Below are calculated band gaps for 11 crystals of space group P6_3/mmc that contain oxygen. The method throughout is PBE, and the code is CP2K 2026.2. Before these calculations, all structures had been relaxed with PBEsol. Unlike the other columns, the mean atomic mass is simply worked out from the formula.

```
crystal     band gap (eV)  mean atomic mass (u)
LaScO3              3.256                    46
Ba3CaNb2O9          3.230                    52
SrTiO3              1.811                    37
LiNbO2              1.703                    33
SnO2                1.681                    50
InAgO2              0.295                    64
SrMnO3              0.237                    38
YMnO3               0.000                    38
ScMnO3              0.000                    30
Ga2Cd4O7            0.000                    54
MnSbO3              0.000                    45
```

In this table, the band gap and the mean atomic mass show no clear relation to each other. Although LiNbO2 and SnO2 are close in band gap (1.703 eV and 1.681 eV), they are well apart in mean atomic mass (33 u and 50 u). The mean band gap is 0.059 eV among the 4 crystals that contain manganese and 1.711 eV among the rest.